Here are 10 films with (010) faces, each with its band gap and electron affinity as calculated using PBEsol in GPAW 26.7.0 with local orbitals. Each structure had first been relaxed with r2SCAN, a separate method from that used for the calculations themselves.

```
crystal          crystal structure    film  band gap (eV)  electron affinity (eV)
ScOF(010)                   P2_1/c   7.7 Å            2.8                    1.13
CaH2(010)                     Pnma   5.4 Å            3.3                    1.24
Zn5Te4Se(010)                   Cm   8.5 Å            1.8                    3.47
ZnCd2Te2Se(010)               Imm2   4.4 Å            1.6                    3.59
Ge2BiSbTe5(010)                 Cm  12.1 Å            0.7                    3.87
Ge6TeSe5(010)                   Cm  11.9 Å            0.9                    4.05
In4AsP3(010)                    Cm   6.3 Å            1.2                    4.17
PbTe(010)                NiAs type  15.5 Å            0.4                    4.19
Cd3SeS2(010)                  Imm2  12.6 Å            1.2                    4.62
HfTiS4(010)                   Cmmm   8.4 Å            0.3                    5.93
```

Where the band gap is larger, the electron affinity is usually smaller. One pair that breaks the pattern is Cd3SeS2(010) and Ge2BiSbTe5(010). Although Cd3SeS2(010) has a larger band gap (1.2 eV, compared with 0.7 eV for Ge2BiSbTe5(010)), its electron affinity is larger (4.62 eV, compared with 3.87 eV). The electron affinity spans the range from 1.13 eV for ScOF(010) to 5.93 eV for HfTiS4(010).